Table of surface energy, density of states near the Fermi level and work function for films with (100) faces

I used Quantum ESPRESSO with PBEsol to calculate the surface energy, density of states near the Fermi level and work function of 10 films with (100) faces. The table collects the results.

```
crystal	crystal structure	film	surface energy (J/m²)	DOS within 0.2 eV of the Fermi level (states/eV per atom)	work function (eV)
Mn2CrSe3(100)	Immm	3.7 Å	0.573	0.418	4.453
ZrAl3(100)	I4/mmm	8.0 Å	1.872	0.517	4.311
Si2GeC(100)	P-4m2	8.7 Å	0.960	0.202	4.467
Hf2Cu(100)	I4/mmm	6.3 Å	2.266	1.129	3.568
TiNbO4(100)	Cmmm	13.2 Å	0.732	0.476	4.794
Cu2Pt(100)	I4/mmm	6.9 Å	2.139	0.486	4.697
YRu2Si2(100)	I4/mmm	6.2 Å	2.458	0.668	4.447
BaNbMnAs2(100)	I-4m2	6.0 Å	1.319	0.584	3.437
TiNi4W(100)	C2/m	7.7 Å	2.914	1.077	5.001
Zr2Pd(100)	I4/mmm	6.6 Å	2.080	1.048	3.484
```

The density of states near the Fermi level tends to grow with the surface energy, with some exceptions. One deviation concerns Cu2Pt(100) and BaNbMnAs2(100): with 2.139 J/m² against 1.319 J/m², Cu2Pt(100) has the higher surface energy, yet its density of states near the Fermi level, 0.486 states/eV per atom, is lower than the 0.584 states/eV per atom of BaNbMnAs2(100). In this table the highest surface energy belongs to TiNi4W(100), with 2.914 J/m², and the lowest surface energy to Mn2CrSe3(100), with 0.573 J/m².